Table of transverse speed of sound, c-axis product of resistivity and mean free path and c-axis Drude plasma energy for crystals of three elements

Unnamed-code calculations at the r2SCAN level gave the transverse speed of sound, c-axis product of resistivity and mean free path and c-axis Drude plasma energy of the 10 crystals of three elements listed here.

```
crystal           transverse speed of sound (km/s)  c-axis product of resistivity and mean free path (×10⁻¹⁶ Ω m²)  c-axis Drude plasma energy (eV)
HfTiB2 (P4/mmm)                                3.3                                                             6.6                             7.21
Mg2Ni3B (R-3m)                                 3.8                                                             7.7                             5.54
TaMoN2 (P-6m2)                                 4.0                                                             8.3                             5.50
TiTaW2 (P4mm)                                  2.1                                                             8.6                             5.29
GaNiCu (P3m1)                                  2.3                                                             8.8                             6.67
TaMoN (R3m)                                    2.1                                                             9.9                             4.49
In2SbP (R-3m)                                  2.0                                                            14.3                             5.80
AlCu2Pt (P-3m1)                                2.5                                                            19.0                             4.39
Ta2NbC3 (I4/mmm)                               4.4                                                            21.5                             4.35
BaAlGa (P-6m2)                                 2.6                                                            74.8                             1.62
```

Ta2NbC3 has the highest transverse speed of sound in the table (4.4 km/s), and In2SbP has the lowest (2.0 km/s). Across these entries, transverse speed of sound and c-axis Drude plasma energy vary without a clear connection.